Crystals that contain gallium: calculated mean nearest-neighbour distance and density

We calculated the mean nearest-neighbour distance and density of 11 crystals that contain gallium with MACE-MPA-0 in MACE. The table gives the values. The mean atomic mass was taken from the chemical formula and was not calculated.

| crystal | structure | mean atomic mass (u) | mean nearest-neighbour distance (Å) | density (g/cm³) |
|---|---|---|---|---|
| MnGa2Mo | P2_1/m | 72.6 | 2.60 | 8.311 |
| Mn3Ga4 | Immm | 63.4 | 2.54 | 7.292 |
| LaGa2FeO6 | I-42m | 43.0 | 2.04 | 6.296 |
| GaIn2FeTe6 | P-6m2 | 112.1 | 2.74 | 5.956 |
| GaAuAsCl | I2_12_12_1 | 94.3 | 2.43 | 5.483 |
| GaInTe3 | Cc | 113.5 | 2.69 | 5.468 |
| AlGa3InAs5 | Imm2 | 72.6 | 2.51 | 4.864 |
| Al2GaInAs3N | Amm2 | 59.7 | 2.27 | 4.662 |
| AlGaBN3 | P3m1 | 24.9 | 1.74 | 4.407 |
| ScAl3Ga2B2N8 | Cm | 24.9 | 1.74 | 4.165 |
| AlGa3P4 | P3m1 | 45.0 | 2.39 | 3.565 |

A larger mean nearest-neighbour distance tended to go with a higher mean atomic mass in this set. Comparing Mn3Ga4 with GaAuAsCl went against the tendency: the mean nearest-neighbour distance of Mn3Ga4 was larger (2.54 Å against 2.43 Å), yet its mean atomic mass was lower (63.4 u against 94.3 u).